The following minimum direct gap, effective hole mass and effective electron mass of 18 crystals of four elements come from calculations I ran in VASP 6.6.1 with mBJ. The crystal structures were relaxed beforehand with r2SCAN. Note on the table: the mean atomic mass is taken from the formula and is not a calculated quantity.

| crystal | minimum direct gap (eV) | mean atomic mass (u) | hole mass (mₑ) | electron mass (mₑ) |
|---|---|---|---|---|
| Al8In2Sb5P5 (Cm) | 1.037 | 60 | 0.4 | 0.4 |
| Cd2Hg2SeS3 (P3m1) | 1.195 | 100 | 0.4 | 0.2 |
| Al3Ga3SbAs5 (Cm) | 1.310 | 66 | 0.2 | 0.2 |
| MgSc4ZnSe8 (F-43m) | 1.440 | 64 | 0.5 | 0.4 |
| NaPb2BiO6 (P4mm) | 1.830 | 74 | 1.9 | 0.3 |
| CaAlBiO (P6_3mc) | 1.920 | 73 | 0.3 | 0.3 |
| Sc4AlIn3N8 (Pm) | 2.212 | 41 | 0.6 | 0.6 |
| Sc2AlGa2N5 (C2/m) | 2.428 | 33 | 0.7 | 0.6 |
| CaMgHN (I-4m2) | 2.779 | 20 | 1.1 | 0.6 |
| MgCdSeS (Pmm2) | 2.937 | 62 | 0.6 | 0.3 |
| YGe3H3O6 (R3m) | 3.148 | 31 | 3.1 | 1.0 |
| Sc2Al3B3N8 (Pm) | 3.149 | 20 | 1.5 | 1.7 |
| ScZnInO4 (R3m) | 3.349 | 41 | 2.1 | 0.4 |
| Hf2GeSnO8 (Cmmm) | 3.708 | 56 | 2.1 | 0.4 |
| BaSr2Zr3O9 (P-3m1) | 4.441 | 49 | 1.5 | 0.6 |
| Y2TaNbO8 (P2) | 4.530 | 48 | 2.2 | 3.4 |
| Mg2SiGeO6 (R3) | 6.920 | 25 | 2.7 | 0.5 |
| CaZnC2O6 (R-3) | 7.075 | 23 | 2.7 | 1.6 |

Of all entries, CaZnC2O6 shows the largest minimum direct gap (7.075 eV) and Al8In2Sb5P5 the smallest (1.037 eV). I see a general tendency for effective hole mass and minimum direct gap to increase together. NaPb2BiO6 goes against this. Its effective hole mass is larger than that of MgCdSeS (1.9 mₑ against 0.6 mₑ), yet its minimum direct gap is smaller (1.830 eV against 2.937 eV). Mean minimum direct gap: 4.102 eV for the 9 crystals that contain oxygen, 2.054 eV for the rest.